## Table of volume per atom, formation energy and density for crystals of space group P4/nmm that contain arsenic

For 8 crystals of space group P4/nmm that contain arsenic, the table gives the volume per atom, formation energy and density. The values come from calculations with PET-OMat-S, carried out in UPET 0.3.1.

| crystal | volume per atom (Å³) | formation energy (eV/atom) | density (g/cm³) |
|---|---|---|---|
| Cr2As | 13.4 | −0.03 | 7.4 |
| NiPtAs | 14.5 | −0.17 | 12.6 |
| NaMgAs | 23.4 | −0.63 | 2.9 |
| ThAsTe | 27.6 | −1.17 | 8.7 |
| LaIr2As2 | 19.0 | −0.80 | 11.8 |
| Pt6SbAs | 16.7 | −0.11 | 17.0 |
| LaZn2SnAs | 22.7 | −0.48 | 6.8 |
| SrPt2As2 | 20.5 | −0.76 | 10.2 |

Of all crystals in the table, ThAsTe has the largest volume per atom, at 27.6 Å³. The smallest volume per atom belongs to Cr2As, at 13.4 Å³. The formation energy and the volume per atom broadly run in opposite directions. One exception is NaMgAs. Its formation energy of −0.63 eV/atom exceeds the −0.80 eV/atom of LaIr2As2, but its volume per atom (23.4 Å³) is larger than that of LaIr2As2 (19.0 Å³).